## Calculated band gap and mean nearest-neighbour distance for sheets that contain tin

We calculated the band gap and mean nearest-neighbour distance of 16 sheets that contain tin with r2SCAN+rVV10, using the unnamed code. The table shows the results.

```
crystal	form	band gap (eV)	mean nearest-neighbour distance (Å)
ZnGeSn2O4	2 layers	1.40	2.01
GeSnO2	single layer	2.84	2.03
SrSnO2	single layer	1.40	2.18
BaSnO2	single layer	1.28	2.22
SnPb3O4	single layer	2.93	2.24
TiVSnS6	single layer	0.00	2.40
GeSnSe2	single layer	1.36	2.58
PbSnS2	single layer	1.71	2.60
ZrTiSnSe6	2 layers	0.38	2.61
SnS	3 layers	1.15	2.61
Sn3Se3S	single layer	0.44	2.64
Hf3SnSe8	single layer	0.00	2.68
Ge2Sn2Te3Se	single layer	1.02	2.71
GeSnTe2	single layer	0.98	2.79
ZrTiSnTe6	single layer	0.00	2.84
SnPbTeSe2	3 layers	0.00	2.84
```

Crystals with a larger band gap mostly have a smaller mean nearest-neighbour distance. An exception is Ge2Sn2Te3Se, whose band gap of 1.02 eV is larger than that of TiVSnS6 (0.00 eV), while its mean nearest-neighbour distance, 2.71 Å, is larger than that of TiVSnS6, 2.40 Å.